### Crystals of space group R32 that contain lead, computed density, band gap, lattice parameter a and density of states near the Fermi level

For 6 crystals of space group R32 that contain lead, the density, band gap, lattice parameter a and density of states near the Fermi level were calculated with PBEsol using VASP. The results are collected in the following table.

| crystal | density (g/cm³) | band gap (eV) | a (Å) | DOS within 0.2 eV of the Fermi level (states/eV per atom) |
|---|---|---|---|---|
| HfFe2PbO6 | 9.161 | 0.0 | 5.4037 | 0.5 |
| LaFe2PbO6 | 8.242 | 0.0 | 5.4152 | 0.4 |
| Pb5P | 10.775 | 0.0 | 5.8554 | 0.5 |
| Pb5As | 10.985 | 0.0 | 5.8874 | 0.5 |
| Pb5Bi | 11.490 | 0.0 | 6.0085 | 0.5 |
| Ta3Nb3Pb2 | 13.726 | 0.0 | 7.4987 | 1.2 |

Ta3Nb3Pb2 shows the largest lattice parameter a, 7.4987 Å, whereas HfFe2PbO6 shows the smallest, 5.4037 Å. Crystals with a larger lattice parameter a tend to have a higher density as well. LaFe2PbO6 and HfFe2PbO6 run against this tendency. LaFe2PbO6 has the larger lattice parameter a of the two (5.4152 Å against 5.4037 Å), yet its density is lower (8.242 g/cm³ against 9.161 g/cm³).